**Calculated values of lattice parameter a and maximum atomic spin moment for a set of crystals of the CsCl type**

This table collects 9 crystals of the CsCl type. Their lattice parameter a and maximum atomic spin moment were calculated with VASP at the vdW-DF-cx level.

```
crystal   a (Å)  max. spin moment of an atom (μB)
TiCu     3.0484                              0.64
TiCo     2.9417                              0.68
TiAg     3.2357                              0.72
FeMo     2.9722                              1.75
AlFe     2.8537                              0.72
FeNi     2.8104                              2.67
FePt     3.0195                              2.96
FePd     3.0046                              3.02
MnAl     2.9194                              1.80
```

Among the crystals in the table, TiAg has the largest lattice parameter a at 3.2357 Å, and FeNi has the smallest at 2.8104 Å. The maximum atomic spin moment does not follow the lattice parameter a in any obvious pattern within this set.

If you split the table, the 3 crystals that contain titanium come to a mean lattice parameter a of 3.0753 Å, compared with 2.9300 Å for the rest. The lattice parameter a increases step by step through FeNi 2.8104 Å, FePd 3.0046 Å, FePt 3.0195 Å, a series in which only one element changes, down a single group.